Young's modulus and elastic constant C11 for crystals that contain nitrogen

For 9 crystals that contain nitrogen, UPET 0.3.1 calculations at the PET-OMAD-S level give the Young's modulus and elastic constant C11 shown below.

```
crystal      structure  Young's modulus (GPa)  C11 (GPa)
Sn2NCl            R-3m                  53.00         78
GaInN2             R3m                 176.59        249
Sc6GaN7           R-3m                 316.61        391
Hf2NbMoN4        P-6m2                 339.63        452
Zr2VCN2           P3m1                 370.56        425
ScTiCN             R3m                 393.70        426
Ta3Nb2VN6         P321                 413.55        465
Ta4NbVN6           P-6                 427.84        477
BN         zinc blende                 773.06        708
```

Of all entries, BN has the highest elastic constant C11 (708 GPa) and Sn2NCl the lowest (78 GPa). Crystals with a higher elastic constant C11 mostly have a higher Young's modulus as well. Against this tendency, the elastic constant C11 of Hf2NbMoN4 exceeds that of Zr2VCN2 (452 GPa against 425 GPa), while its Young's modulus is lower: 339.63 GPa against 370.56 GPa. Calculations of this kind leave open whether all these crystals can be made. Some of them exist only on paper.